Results table: volume per atom and density of crystals of two elements

Below are 11 crystals of two elements with their volume per atom and density, as calculated using CP2K with PBE+D4.

```
crystal,volume per atom (Å³),density (g/cm³)
Al2Se3 (R3),24.3,4.0
LiAg (CsCl type),15.3,6.2
RbH (rock salt),26.3,2.7
CaZn5 (F-43m),17.4,5.8
AlSb (zinc blende),29.2,4.2
As2S3 (C2/m),20.3,4.0
InS (R3m),26.1,4.7
AgF (rock salt),15.3,6.9
Ba4As3 (I-43d),35.7,5.1
BSb (zinc blende),17.9,6.1
MgAg (CsCl type),18.2,6.0
```

Where density is higher, volume per atom is usually smaller. One exception: Ba4As3 has the higher density (5.1 g/cm³ against 4.0 g/cm³ for Al2Se3), yet its volume per atom (35.7 Å³) is larger than that of Al2Se3 (24.3 Å³). The higher density of Ba4As3 despite its larger volume per atom comes from its heavier atoms, 110.58 u on average against 58.18 u for Al2Se3. For the 3 entries that contain silver, the mean density comes to 6.4 g/cm³. For the rest it is 4.6 g/cm³.